For 14 crystals that contain zinc, the volume per atom and formation energy were computed at the SevenNet-l3i5+D3(BJ) level with SevenNet. The results are collected in the table.

```json
[
  {"crystal": "Mg3ZnO4", "structure": "P4/mmm", "volume per atom (Å³)": 9.485, "formation energy (eV/atom)": -2.47},
  {"crystal": "Mg2ZnO3", "structure": "P2_1/m", "volume per atom (Å³)": 9.531, "formation energy (eV/atom)": -2.35},
  {"crystal": "HfZn2SiO6", "structure": "R3", "volume per atom (Å³)": 10.080, "formation energy (eV/atom)": -2.41},
  {"crystal": "TiZn2SnO6", "structure": "R3", "volume per atom (Å³)": 10.945, "formation energy (eV/atom)": -1.99},
  {"crystal": "MgZnO2", "structure": "P3m1", "volume per atom (Å³)": 12.025, "formation energy (eV/atom)": -2.08},
  {"crystal": "HfZn2SnO6", "structure": "Cm", "volume per atom (Å³)": 12.453, "formation energy (eV/atom)": -2.13},
  {"crystal": "ZnSn2O3", "structure": "Cmm2", "volume per atom (Å³)": 17.214, "formation energy (eV/atom)": -1.23},
  {"crystal": "MgZn3S4", "structure": "Pmc2_1", "volume per atom (Å³)": 20.192, "formation energy (eV/atom)": -1.02},
  {"crystal": "ZnCu2SnSeS3", "structure": "C2", "volume per atom (Å³)": 20.340, "formation energy (eV/atom)": -0.48},
  {"crystal": "Zn2SeS", "structure": "Pmc2_1", "volume per atom (Å³)": 21.136, "formation energy (eV/atom)": -0.76},
  {"crystal": "Zn3Cd2S5", "structure": "R3m", "volume per atom (Å³)": 21.693, "formation energy (eV/atom)": -0.77},
  {"crystal": "Zn3Cd2Se5", "structure": "R3m", "volume per atom (Å³)": 25.037, "formation energy (eV/atom)": -0.60},
  {"crystal": "Zn5CdTe6", "structure": "Cm", "volume per atom (Å³)": 29.375, "formation energy (eV/atom)": -0.38},
  {"crystal": "MgZnHgTe3", "structure": "C222", "volume per atom (Å³)": 32.067, "formation energy (eV/atom)": -0.43}
]
```

- Among the crystals listed, MgZnHgTe3 has the largest volume per atom, at 32.067 Å³, and Mg3ZnO4 the smallest, at 9.485 Å³.
- Where the volume per atom is larger, the formation energy is, as a rule, higher too.
- This tendency is not followed by HfZn2SnO6 and TiZn2SnO6. Although HfZn2SnO6 has the larger volume per atom (12.453 Å³ against 10.945 Å³), its formation energy is lower (−2.13 eV/atom against −1.99 eV/atom).